The table lists the volume per atom and density of 10 crystals of space group Cmmm that contain copper, calculated with r2SCAN in VASP 6.6.1. Unlike the other columns, the mean atomic mass comes from the formula alone and was not calculated.

| crystal | mean atomic mass (u) | volume per atom (Å³) | density (g/cm³) |
|---|---|---|---|
| NiCu9Pt2 | 85 | 12.11 | 11.66 |
| Al3Cu5 | 50 | 12.46 | 6.64 |
| Al4CoCu2Pt | 61 | 12.94 | 7.84 |
| Al4CoCuPt2 | 78 | 13.29 | 9.69 |
| Al6Ni2CuPt3 | 77 | 13.37 | 9.61 |
| CuRuMo2 | 89 | 14.14 | 10.47 |
| CaZnCu4 | 60 | 15.25 | 6.53 |
| Ta2CuRu | 132 | 15.36 | 14.23 |
| LaCu2Pt3 | 142 | 17.39 | 13.55 |
| InCu2Sn | 90 | 17.67 | 8.47 |

The density ranges from 6.53 g/cm³ for CaZnCu4 to 14.23 g/cm³ for Ta2CuRu. As a tendency, a higher density goes with a higher mean atomic mass. A few crystals may depart from it. An exception can be seen in NiCu9Pt2 and InCu2Sn. With a density of 11.66 g/cm³ against 8.47 g/cm³, NiCu9Pt2 has the higher density, and still its mean atomic mass is lower: 85 u against 90 u for InCu2Sn. The atoms of InCu2Sn weigh more on average than those of NiCu9Pt2, yet InCu2Sn is less dense. The reason is the volume per atom, which is 17.67 Å³ for InCu2Sn and 12.11 Å³ for NiCu9Pt2. Averaged over the 4 crystals that contain aluminium, the density comes to 8.45 g/cm³, compared with 10.82 g/cm³ for the rest.